The table below lists the effective electron mass and minimum direct gap of 10 crystals that contain zinc, calculated with vdW-DF-cx in SIESTA 5.4.2. All calculations start from structures that had already been relaxed with PBE.

| crystal | structure | electron mass (mₑ) | minimum direct gap (eV) |
|---|---|---|---|
| Zn2CdHgS4 | P3m1 | 0.1 | 0.720 |
| ZnGaTlO4 | R3m | 0.1 | 0.359 |
| Mg2Zn2Te3Se | R3m | 0.1 | 1.415 |
| ZnCdSn2O6 | R3 | 0.2 | 1.101 |
| MgZn4CdO6 | Cm | 0.2 | 0.883 |
| MgZn5O6 | R3 | 0.2 | 1.217 |
| CaZnSn2O6 | R3 | 0.2 | 1.985 |
| MgZnO2 | Pm | 0.3 | 1.792 |
| Mg4ZnO5 | R-3m | 0.4 | 3.339 |
| Ba3Nb2ZnO9 | P-3m1 | 0.9 | 2.972 |

In general, where the minimum direct gap is larger, the effective electron mass is larger too, with some exceptions. Mg2Zn2Te3Se and MgZn4CdO6 go against this: Mg2Zn2Te3Se has a minimum direct gap of 1.415 eV and MgZn4CdO6 one of 0.883 eV, but the effective electron mass is 0.1 mₑ for Mg2Zn2Te3Se and 0.2 mₑ for MgZn4CdO6, so that of Mg2Zn2Te3Se is smaller. Mg4ZnO5 has the largest minimum direct gap in the table, at 3.339 eV, and ZnGaTlO4 the smallest, at 0.359 eV.